Band gap, mean nearest-neighbour distance and density for a set of crystals that contain caesium

For 9 crystals that contain caesium, band gap, mean nearest-neighbour distance and density were calculated with PBE+D3 using CP2K 2026.2. The results are given below.

| crystal | structure | band gap (eV) | mean nearest-neighbour distance (Å) | density (g/cm³) |
|---|---|---|---|---|
| CsLiSO | P3m1 | 0.7 | 2.17 | 2.976 |
| CsRb3Br2Cl2 | I4/mmm | 4.4 | 3.47 | 2.982 |
| Cs2LiSbCl6 | P4/mmm | 0.4 | 2.82 | 3.235 |
| Cs4SnPI3 | P-6m2 | 0.0 | 3.51 | 3.321 |
| Cs2BaPbCl6 | P4/mmm | 2.7 | 3.13 | 3.383 |
| CsRbF2 | R-3m | 5.4 | 2.94 | 4.085 |
| CsCdBr3 | cubic perovskite | 0.7 | 3.02 | 4.647 |
| CsLuS2 | R-3m | 2.2 | 2.90 | 5.601 |
| CsAu2 | P6/mmm | 0.0 | 3.07 | 8.670 |

Similar density does not imply similar band gap: Cs4SnPI3 (3.321 g/cm³, 0.0 eV) and Cs2BaPbCl6 (3.383 g/cm³, 2.7 eV) are an example. In this table, density and band gap appear unrelated. The results do not address whether each crystal can be made. Not all of them have been made, and some exist only on paper.